**Densities of states near the Fermi level of crystals that contain cadmium**

We calculated the densities of states near the Fermi level of 6 crystals that contain cadmium with AM05, running the calculations in Quantum ESPRESSO. The table gathers the results. The geometry of each crystal comes from an earlier relaxation with PBE, a separate method. The mean atomic mass in the table is not a result of the calculations. It follows directly from the chemical formula.

| crystal | structure | DOS within 0.2 eV of the Fermi level (states/eV per atom) | mean atomic mass (u) |
|---|---|---|---|
| Cd2Ni3Pd3N2 | P4mm | 0.6 | 74.8 |
| Mn2CdHg | Heusler | 0.6 | 105.7 |
| Zr2InCdNi | Cmmm | 0.6 | 93.7 |
| CdCo2Hg | Heusler | 2.2 | 107.7 |
| CdFe2Hg | Heusler | 2.1 | 106.2 |
| AlCd2Ag | F-43m | 0.4 | 89.9 |

There is a tendency here, though not a strict law. A higher mean atomic mass generally goes with a higher density of states near the Fermi level. Not every pair follows this rule. AlCd2Ag has a higher mean atomic mass than Cd2Ni3Pd3N2 (89.9 u against 74.8 u), yet its density of states near the Fermi level is lower: 0.4 states/eV per atom against 0.6 states/eV per atom. Compare Mn2CdHg and CdFe2Hg. Their mean atomic mass is almost identical (105.7 u and 106.2 u), while their density of states near the Fermi level differs clearly (0.6 states/eV per atom and 2.1 states/eV per atom). Group the crystals by whether they contain mercury. The 3 that do have a mean density of states near the Fermi level of 1.6 states/eV per atom, the others one of 0.5 states/eV per atom. Start by finding the ends of the range. CdCo2Hg has the highest density of states near the Fermi level in the table, 2.2 states/eV per atom, and AlCd2Ag has the lowest density of states near the Fermi level, 0.4 states/eV per atom.